### Yttrium vacancies: outward shift of the neighbours, maximum shift of a host atom and defect formation energy

Here are outward shift of the neighbours, maximum shift of a host atom and defect formation energy for 7 yttrium vacancies. None of these are measured. They were calculated with PBEsol in VASP.

```json
[
  {"crystal": "YMg", "crystal structure": "P-6m2", "defect": "Y vacancy (next to 3 Mg and 9 Y), cell of 23 atoms", "mean outward shift of neighbours (Å)": 0.0, "max. shift of a host atom (Å)": 1.02, "defect formation energy (eV)": 1.05},
  {"crystal": "YRu3B2", "crystal structure": "P6/mmm", "defect": "Y vacancy, cell of 35 atoms", "mean outward shift of neighbours (Å)": 0.0, "max. shift of a host atom (Å)": 0.38, "defect formation energy (eV)": 4.46},
  {"crystal": "YSb", "crystal structure": "rock salt", "defect": "Y vacancy, cell of 31 atoms", "mean outward shift of neighbours (Å)": 0.0, "max. shift of a host atom (Å)": 0.04, "defect formation energy (eV)": 4.76},
  {"crystal": "YB2", "crystal structure": "P6/mmm", "defect": "Y vacancy, cell of 23 atoms", "mean outward shift of neighbours (Å)": 0.0, "max. shift of a host atom (Å)": 0.03, "defect formation energy (eV)": 5.09},
  {"crystal": "Y2Al3N5", "crystal structure": "R-3m", "defect": "Y vacancy, cell of 39 atoms", "mean outward shift of neighbours (Å)": 0.1, "max. shift of a host atom (Å)": 0.12, "defect formation energy (eV)": 7.23},
  {"crystal": "Y4AlInN6", "crystal structure": "P3m1", "defect": "Y vacancy (site 1 of 4), cell of 35 atoms", "mean outward shift of neighbours (Å)": 0.2, "max. shift of a host atom (Å)": 0.19, "defect formation energy (eV)": 9.06},
  {"crystal": "YScO3", "crystal structure": "C2/m", "defect": "Y vacancy, cell of 29 atoms", "mean outward shift of neighbours (Å)": 0.2, "max. shift of a host atom (Å)": 0.52, "defect formation energy (eV)": 13.25}
]
```

Sorting by outward shift of the neighbours gives no clear order in maximum shift of a host atom. The two look unrelated in this set. The largest maximum shift of a host atom in the table belongs to the Y vacancy in YMg. The smallest belongs to the Y vacancy in YB2. All defects here are neutral. The energies refer to exchanging atoms with the pure elements.